### Computed values for crystals that contain germanium: density of states near the Fermi level and mean nearest-neighbour distance

Below, 11 crystals that contain germanium are compared by their density of states near the Fermi level and mean nearest-neighbour distance, each calculated with LDA as implemented in Quantum ESPRESSO 7.5.

| crystal | DOS within 0.2 eV of the Fermi level (states/eV per atom) | mean nearest-neighbour distance (Å) |
|---|---|---|
| Ru2SiGe (Heusler) | 0.156 | 2.543 |
| Pt2SiGe (Pmn2_1) | 0.229 | 2.440 |
| AlAgGe (half-Heusler) | 0.233 | 2.620 |
| LiAg2Ge (Heusler) | 0.236 | 2.693 |
| ZrHfSiGe (P4/mmm) | 0.239 | 2.654 |
| Ge2O (CdI2 type) | 0.354 | 2.271 |
| TaSiGe (P4/nmm) | 0.410 | 2.585 |
| Ga2FeMoGe2 (P-4m2) | 0.736 | 2.487 |
| MnGe (P2_13) | 0.851 | 2.329 |
| MnFe2Ge (Heusler) | 1.010 | 2.407 |
| Mo2SiGe (Heusler) | 1.115 | 2.629 |

For these crystals, the mean nearest-neighbour distance and the density of states near the Fermi level appear to vary independently of each other. Of all entries, Mo2SiGe shows the highest density of states near the Fermi level, 1.115 states/eV per atom, and Ru2SiGe the lowest, 0.156 states/eV per atom.